This table collects 12 crystals of two elements together with their volume per atom, maximum zone-centre phonon frequency without LO shift and minimum optical phonon frequency. The values come from calculations with r2SCAN, run in the unnamed code.

\begin{tabular}{lrrrr}
\hline
crystal & structure & volume per atom (Å³) & max. phonon at Γ, no LO shift (cm⁻¹) & min. optical phonon at Γ (cm⁻¹) \\
\hline
WO2 & P4\_2/mnm & 10.996 & 727.5 & 133.28 \\
SnC & wurtzite & 16.050 & 646.3 & 101.91 \\
Ti2N & I4\_1/amd & 12.576 & 633.6 & 217.18 \\
Al5Co & P2/m & 14.251 & 426.1 & 115.68 \\
TiS & NiAs type & 14.833 & 346.4 & 244.51 \\
TiGe & NiAs type & 17.912 & 307.6 & 160.58 \\
NiAs & NiAs type & 14.095 & 283.1 & 117.08 \\
YAl3 & Fm-3m & 19.779 & 259.9 & 158.35 \\
TaW7 & P-4m2 & 16.358 & 259.0 & 102.89 \\
ThRu2 & cubic Laves & 18.539 & 240.7 & 19.15 \\
ScTe & NiAs type & 25.663 & 206.9 & 119.43 \\
Ag3Sn & Pmmn & 18.827 & 152.4 & 61.23 \\
\hline
\end{tabular}

Crystals with a higher maximum zone-centre phonon frequency without LO shift mostly have a smaller volume per atom. The trend is not followed by SnC and NiAs. The maximum zone-centre phonon frequency without LO shift of SnC is higher (646.3 cm⁻¹, against 283.1 cm⁻¹ for NiAs), while the volume per atom of SnC, at 16.050 Å³, is larger than the 14.095 Å³ of NiAs. The highest maximum zone-centre phonon frequency without LO shift belongs to WO2 (727.5 cm⁻¹), and the lowest to Ag3Sn (152.4 cm⁻¹).